### Results for crystals that contain arsenic, mean nearest-neighbour distances

This log entry collects the mean nearest-neighbour distances of 9 crystals that contain arsenic, calculated at the MACE-MPA-0 level in MACE. Mean atomic mass comes from the chemical formula, not from the calculations.

```
crystal           mean nearest-neighbour distance (Å)  mean atomic mass (u)
AgAs2 (I4/mmm)                                  2.816                 85.90
Ga2BAs3 (Cmc2_1)                                2.252                 62.50
Al2Ga2AsPN2 (Pm)                                2.059                 40.91
GaB3As4 (P-43m)                                 2.159                 50.23
LaZnAgAs2 (P3m1)                                2.703                 92.40
In8SbAsP6 (Cm)                                  2.602                 81.32
Ca3In2As4 (Pnnm)                                2.793                 72.17
LiGaAs2O7 (C2)                                  1.765                 30.77
Al3BAs4 (P3m1)                                  2.337                 48.93
```

As a rule, though with exceptions, the mean atomic mass is higher in crystals whose mean nearest-neighbour distance is larger. An exception is AgAs2 against LaZnAgAs2. Its mean nearest-neighbour distance is larger (2.816 Å against 2.703 Å), yet its mean atomic mass is lower (85.90 u against 92.40 u). Range of mean nearest-neighbour distance: from 1.765 Å for LiGaAs2O7 up to 2.816 Å for AgAs2.